Given below are bulk modulus, elastic constant C44 and estimated Vickers hardness of 10 crystals that contain indium, as calculated with PET-OMAD-S using UPET 0.3.1. The mean atomic mass is given by the chemical formula alone and was not calculated.

```
crystal       structure  mean atomic mass (u)  bulk modulus (GPa)  C44 (GPa)  estimated Vickers hardness (GPa)
Al2In2Sb3P          R3m                    85                50.2         20                               3.3
Ga3InSb3P           R3m                    90                52.4         23                               3.9
Al2InSbAs2         P3m1                    73                54.4         24                               3.8
In5As2P3            R3m                    82                60.1         24                               4.2
InSb        zinc blende                   118                48.6         31                               3.5
Ga3InSb4          P-4m2                   101                46.0         31                               3.6
GaIn4As5          I-4m2                    90                53.6         34                               3.9
InBAs2              R3m                    69                69.0         35                               4.9
AlGa2InAs4        I-42m                    73                61.1         42                               4.8
InBP2             P-4m2                    47                99.8         77                               8.3
```

A higher elastic constant C44 mostly goes with a higher estimated Vickers hardness here. Against this trend, the estimated Vickers hardness of InSb (3.5 GPa) is lower than that of Ga3InSb3P (3.9 GPa), even though the elastic constant C44 of InSb (31 GPa) is higher than that of Ga3InSb3P (23 GPa). The elastic constant C44 ranges from 20 GPa for Al2In2Sb3P to 77 GPa for InBP2. The mean elastic constant C44 is 26 GPa for the 5 crystals that contain antimony and 42 GPa for all others.